Using SIESTA with PBE, we calculated the product of resistivity and mean free path and Drude plasma energy for 7 crystals with the fcc structure. The table shows what came out. Before these calculations, the structures were relaxed with a different method, PBEsol.

```
crystal	resistivity × mean free path (×10⁻¹⁶ Ω m²)	Drude plasma energy (eV)
Ca	11.39	4.58
Pt	3.49	8.83
La	7.08	6.18
Ir	3.65	10.79
Li	9.40	6.66
Cu	6.53	9.29
Rh	3.19	10.23
```

The product of resistivity and mean free path spans from 3.19 ×10⁻¹⁶ Ω m² for Rh to 11.39 ×10⁻¹⁶ Ω m² for Ca. On the whole, the Drude plasma energy goes down as the product of resistivity and mean free path goes up: where the product of resistivity and mean free path is larger, the Drude plasma energy tends to be lower. Not every pair fits. Ir has a product of resistivity and mean free path of 3.65 ×10⁻¹⁶ Ω m² and Pt one of 3.49 ×10⁻¹⁶ Ω m², so the product of resistivity and mean free path of Ir is larger, but the Drude plasma energy of Ir is higher: 10.79 eV, compared with 8.83 eV for Pt.